Calculations with SevenNet-l3i5 in SevenNet 0.13.0 give the surface energy and mean nearest-neighbour distance of 13 films with (11-20) faces. The table collects the results.

| crystal | crystal structure | film | surface energy (J/m²) | mean nearest-neighbour distance (Å) |
|---|---|---|---|---|
| GaCuO2(11-20) | P6_3/mmc | 6.0 Å | 0.766 | 1.864 |
| TiSiC2(11-20) | R3m | 4.8 Å | 1.808 | 1.880 |
| TaSiC2(11-20) | P3m1 | 8.0 Å | 1.661 | 1.911 |
| HfMoCN(11-20) | P3m1 | 4.5 Å | 2.239 | 2.054 |
| HfWC(11-20) | P3m1 | 7.8 Å | 2.921 | 2.114 |
| TiNiSi4(11-20) | R-3m | 7.3 Å | 1.474 | 2.385 |
| CoAgAs2(11-20) | P-3m1 | 7.6 Å | 0.878 | 2.415 |
| MgCdS2(11-20) | P3m1 | 10.2 Å | 0.425 | 2.456 |
| Zn2TeSe(11-20) | R3m | 4.2 Å | 0.186 | 2.467 |
| CdS(11-20) | NiAs type | 11.5 Å | 0.201 | 2.636 |
| GaInSb2(11-20) | R3m | 11.2 Å | 0.308 | 2.717 |
| HgCdTe2(11-20) | P3m1 | 4.6 Å | 0.078 | 2.774 |
| MgAl2(11-20) | P-3m1 | 7.4 Å | 0.660 | 2.812 |

At the top of the range lies MgAl2(11-20), with a mean nearest-neighbour distance of 2.812 Å. At the bottom lies GaCuO2(11-20), with 1.864 Å. Crystals with a larger mean nearest-neighbour distance tend to have a lower surface energy. The rule is not strict. Not every pair follows this. HfWC(11-20) has a mean nearest-neighbour distance of 2.114 Å, and GaCuO2(11-20) one of 1.864 Å. The surface energy of HfWC(11-20) is higher, however, at 2.921 J/m² compared with 0.766 J/m². The same holds for MgAl2(11-20) and Zn2TeSe(11-20). The mean nearest-neighbour distance of MgAl2(11-20) is 2.812 Å, and that of Zn2TeSe(11-20) is 2.467 Å. Thus MgAl2(11-20) has the larger mean nearest-neighbour distance. Its surface energy of 0.660 J/m² is nevertheless higher than the 0.186 J/m² of Zn2TeSe(11-20).